Crystals that contain sulfur and their Debye temperature and density

Each row is one of 15 crystals that contain sulfur. The columns give the Debye temperature and density. These were calculated in MACE with MACE-MPA-0.

| crystal | structure | elastic Debye temperature (K) | density (g/cm³) |
|---|---|---|---|
| MnPb2S3 | C2/m | 194 | 6.64 |
| Eu2TeS | P4/mmm | 217 | 6.31 |
| Cu2HgSnSe2S2 | Fmm2 | 204 | 5.86 |
| Zn2HgSeS2 | P3m1 | 223 | 5.61 |
| Ba3PbS4 | Pm-3m | 236 | 4.85 |
| FeNiS4 | P2/m | 539 | 4.79 |
| CdS | wurtzite | 203 | 4.56 |
| GaInS3 | R-3 | 267 | 4.51 |
| AlIn3S6 | R3 | 292 | 4.39 |
| Zn5CdSeS5 | P3m1 | 298 | 4.32 |
| ZnNiS4 | P2_1/c | 394 | 4.25 |
| AlGaS3 | Cm | 384 | 3.27 |
| SiGeCSO | Cc | 409 | 3.11 |
| Li2GaInS4 | I-4 | 315 | 3.08 |
| SiGeS2O2 | C2 | 344 | 2.82 |

The largest value of the Debye temperature is 539 K, for FeNiS4. The smallest is 194 K, for MnPb2S3. The density and the Debye temperature tend to move in opposite directions. A higher density mostly goes with a lower Debye temperature. Compare FeNiS4 and Li2GaInS4. FeNiS4 has a higher density, 4.79 g/cm³ against 3.08 g/cm³. Yet its Debye temperature is higher, 539 K against 315 K.